This table gives calculated densities of states near the Fermi level for 7 crystals of space group Pmm2. The calculations used LDA and were run in GPAW 26.7.0. Relaxation of the structures was done separately, with r2SCAN. The mean atomic mass comes straight from the formula, not from the calculations.

```
crystal   DOS within 0.2 eV of the Fermi level (states/eV per atom)  mean atomic mass (u)
TiTaCu6                                                         0.5                    76
CuIrWMo                                                         0.7                   134
Ag3P                                                            0.3                    89
WMoN2                                                           0.5                    77
NiCu5Sn2                                                        0.3                    77
PtRu3                                                           1.1                   125
TaNbN2                                                          0.1                    75
```

PtRu3 has the highest density of states near the Fermi level in the table, at 1.1 states/eV per atom. TaNbN2 has the lowest density of states near the Fermi level, at 0.1 states/eV per atom. Crystals with a higher density of states near the Fermi level tend to have a higher mean atomic mass as well. Compare TiTaCu6 and Ag3P. The density of states near the Fermi level is 0.5 states/eV per atom for TiTaCu6 and 0.3 states/eV per atom for Ag3P, so TiTaCu6 has the higher density of states near the Fermi level. Still, its mean atomic mass of 76 u is lower than the 89 u of Ag3P.